# Table of lattice parameter a and density of states near the Fermi level for crystals of the CsCl type

Listed below are 10 crystals of the CsCl type with their lattice parameter a and density of states near the Fermi level. These are calculated values, obtained with PBE+SOC in VASP. I should add that the mean atomic mass comes from the formula, not from the calculations.

```
crystal,mean atomic mass (u),a (Å),DOS within 0.2 eV of the Fermi level (states/eV per atom)
AlCo,43.0,2.8516,0.45
AlCu,45.3,2.9948,0.35
AlRh,64.9,3.0017,0.29
VRu,76.0,3.0029,1.64
GaRu,85.4,3.0292,0.94
TiRu,74.5,3.0808,0.27
NbRu,97.0,3.1799,1.65
ScRu,73.0,3.2141,0.98
HfRu,139.8,3.2424,0.22
ZrRu,96.1,3.2703,0.31
```

Of the crystals in the table, ZrRu has the largest lattice parameter a, at 3.2703 Å, and AlCo has the smallest lattice parameter a, at 2.8516 Å. Crystals with a larger lattice parameter a tend, on the whole, to have a higher mean atomic mass as well. For ScRu and GaRu the tendency is reversed. The lattice parameter a is 3.2141 Å for ScRu and 3.0292 Å for GaRu, while the mean atomic mass is 73.0 u and 85.4 u, so that the mean atomic mass of ScRu is lower despite its larger lattice parameter a.